Below are 9 crystals of 6 elements. Their band gap, density and volume per atom were calculated with r2SCAN. The program was the unnamed code. The mean atomic mass is not a result of the calculations. It follows from the formula.

| crystal | band gap (eV) | mean atomic mass (u) | density (g/cm³) | volume per atom (Å³) |
|---|---|---|---|---|
| CuAg2SeC3S2N3 (Cm) | 2.25 | 41.7 | 3.2 | 21.5 |
| CuAg2Se2C3SN3 (Cm) | 2.16 | 45.6 | 3.4 | 22.2 |
| Sc3Al3Ga3In2BN12 (P3) | 2.10 | 34.7 | 4.8 | 11.9 |
| Sc3Al3GaIn4BN12 (P3) | 1.69 | 38.5 | 5.1 | 12.6 |
| Sc3Al3Ga2In3BN12 (P3) | 1.65 | 36.6 | 5.0 | 12.3 |
| MnFe2Co2NiPdPt (R3m) | 0.00 | 80.6 | 10.4 | 12.9 |
| Ba2Sr2HfTi2NbO12 (P-4m2) | 0.00 | 50.5 | 6.4 | 13.2 |
| AlIn5SbAs3PN (P1) | 0.00 | 82.7 | 5.4 | 25.4 |
| Cu2HgSnTeSeS2 (Cm) | 0.00 | 89.6 | 6.1 | 24.3 |

Compare the band gap with the density. Where the band gap is larger, the density tends to be lower. The tendency does not hold for Sc3Al3GaIn4BN12 and Sc3Al3Ga2In3BN12. The band gap of Sc3Al3GaIn4BN12 is 1.69 eV, that of Sc3Al3Ga2In3BN12 is 1.65 eV. The density of Sc3Al3GaIn4BN12 is 5.1 g/cm³, that of Sc3Al3Ga2In3BN12 is 5.0 g/cm³, so it is higher for Sc3Al3GaIn4BN12. Averaged over the 6 crystals that contain nitrogen, the band gap is 1.64 eV. Averaged over the others, it is 0.00 eV. These calculations do not settle whether each crystal can be made. Several may exist only on paper.